### Survey of minimum direct gaps across crystals that contain boron

The table below lists the minimum direct gaps of 15 crystals that contain boron, calculated with r2SCAN in GPAW 26.7.0. The geometries were taken from an earlier relaxation with rev-vdW-DF2. The mean atomic mass is determined by the formula of each crystal and is therefore independent of the calculations.

| crystal | minimum direct gap (eV) | mean atomic mass (u) |
|---|---|---|
| BN (R3m) | 5.338 | 12 |
| Al2B2AsN3 (Pmm2) | 1.707 | 24 |
| AlB3PN3 (Imm2) | 2.547 | 17 |
| BN (wurtzite) | 8.943 | 12 |
| B6PN5 (P-62m) | 1.481 | 14 |
| AlBCO (P3m1) | 2.309 | 16 |
| AlBN2 (P-62m) | 3.158 | 16 |
| BSbN2 (P-3m1) | 2.288 | 40 |
| AlBN2 (P-3m1) | 2.509 | 16 |
| GaBP2 (P-6m2) | 1.206 | 36 |
| AlB3As2N2 (Pmm2) | 1.155 | 30 |
| Al3B5N8 (Pmm2) | 3.153 | 15 |
| BP (Fmm2) | 1.018 | 21 |
| B6PN5 (R32) | 2.329 | 14 |
| Ga2B2PN3 (Pmm2) | 1.892 | 29 |

- The data suggest an inverse tendency: where the mean atomic mass is higher, the minimum direct gap is usually smaller.
- AlB3PN3 and B6PN5 (P-62m) go against this tendency. AlB3PN3 has the higher mean atomic mass of the two (17 u against 14 u). Yet its minimum direct gap is larger: 2.547 eV against 1.481 eV.
- The tendency is also not borne out by BSbN2 and BP. In this case the crystal with the higher mean atomic mass, BSbN2 at 40 u versus 21 u, has the larger minimum direct gap, 2.288 eV against 1.018 eV.
- With a minimum direct gap of 8.943 eV, BN (wurtzite) stands at the top of the set. BP stands at the bottom, with 1.018 eV.